The table below lists the longitudinal speed of sound, lattice parameter c, effective electron mass and electronic permittivity of 15 crystals of space group C2/m that contain nitrogen, all calculated with PBEsol in VASP.

```
crystal	longitudinal speed of sound (km/s)	c (Å)	electron mass (mₑ)	electronic relative permittivity
K2NaN9	3.91	5.736	1.41	2.28
KNa2N9	4.11	5.577	1.22	2.34
Mg2CdC3N6	6.40	5.126	1.05	3.82
Ca2CdC3N6	5.88	5.343	0.95	3.79
TiMoN2O2	7.75	6.592	0.88	10.02
Sc2C3N6	8.27	5.065	0.81	5.90
Y2C3N6	6.87	5.213	0.78	4.66
Ca2MgC3N6	6.89	5.254	0.62	3.45
Sr2SiCN4	4.54	6.623	0.57	4.02
Sc2Al2InN5	8.68	7.606	0.55	7.88
YAl2InN4	7.79	5.361	0.49	7.77
YScInN3	7.18	6.634	0.39	9.49
YSc2Al3N6	9.37	5.261	0.35	8.07
Y2ScGaN4	7.18	5.731	0.27	10.19
Sc2GaIn3N6	6.95	5.518	0.21	9.54
```

Of all the entries, K2NaN9 shows the lowest electronic permittivity and Y2ScGaN4 the highest, with values of 2.28 and 10.19 respectively. In general, the electronic permittivity is lower where the effective electron mass is larger, with some exceptions. Not every pair follows this rule. With 0.88 mₑ against 0.49 mₑ, TiMoN2O2 has a larger effective electron mass than YAl2InN4, but its electronic permittivity is higher: 10.02 compared with 7.77.

Calculations of this kind do not show whether all of these crystals can be made, and some of them exist only on paper.